## Calculated electron affinity, minimum direct gap and ionisation energy of films with (100) faces

Calculations with HSEsol in the unnamed plane-wave code provided the electron affinity, minimum direct gap and ionisation energy of 6 films with (100) faces, which are summarized in the table below. These calculations start from structures that had previously been relaxed with PBEsol.

```
crystal,crystal structure,film,electron affinity (eV),minimum direct gap (eV),ionisation energy (eV)
SnSiO4(100),I-4,13.1 Å,5.14,4.21,9.34
Zn5TeSe4(100),I-4m2,4.1 Å,2.99,2.92,5.91
GaIn2Sb2As(100),Imm2,8.8 Å,3.66,1.38,4.97
BaScIO2(100),Cmcm,6.0 Å,3.64,3.51,6.99
ZnO(100),–,"11 Å, Zn at the surface",4.16,2.58,6.74
Ga2InAs3(100),Imm2,4.1 Å,3.44,2.30,5.62
```

Among these crystals, SnSiO4(100) has the highest ionisation energy (9.34 eV), while GaIn2Sb2As(100) has the lowest (4.97 eV). The minimum direct gap and the ionisation energy tend to rise together: a larger minimum direct gap usually comes with a higher ionisation energy. Not every pair follows the rule. For Zn5TeSe4(100) the minimum direct gap is 2.92 eV and for ZnO(100) it is 2.58 eV, yet the ionisation energy of Zn5TeSe4(100) (5.91 eV) is lower than that of ZnO(100) (6.74 eV). Among the entries, 3 contain oxygen. Their mean ionisation energy is 7.69 eV, compared with 5.50 eV for the rest.